Calculations with rev-vdW-DF2 in Quantum ESPRESSO provide the lattice parameter c and lattice parameter b of the 9 crystals of space group P-1 gathered in the table below.

| crystal | c (Å) | b (Å) |
|---|---|---|
| Hf4TiSnS12 | 9.52 | 6.87 |
| NbS3 | 9.17 | 6.76 |
| SiPb5O8 | 8.04 | 5.43 |
| PBr2 | 6.78 | 6.71 |
| PdPtSe2S2 | 7.93 | 5.71 |
| SbI3Cl8 | 7.69 | 7.10 |
| SnPb5O8 | 8.37 | 5.87 |
| PCl2 | 6.45 | 6.32 |
| GePb5O8 | 8.05 | 5.54 |

As far as this set of crystals is concerned, the lattice parameter c gives no clear indication of the lattice parameter b. Where a single element is replaced by the next one down its group, the lattice parameter c rises each time, as the series SiPb5O8 8.04 Å, GePb5O8 8.05 Å, SnPb5O8 8.37 Å shows.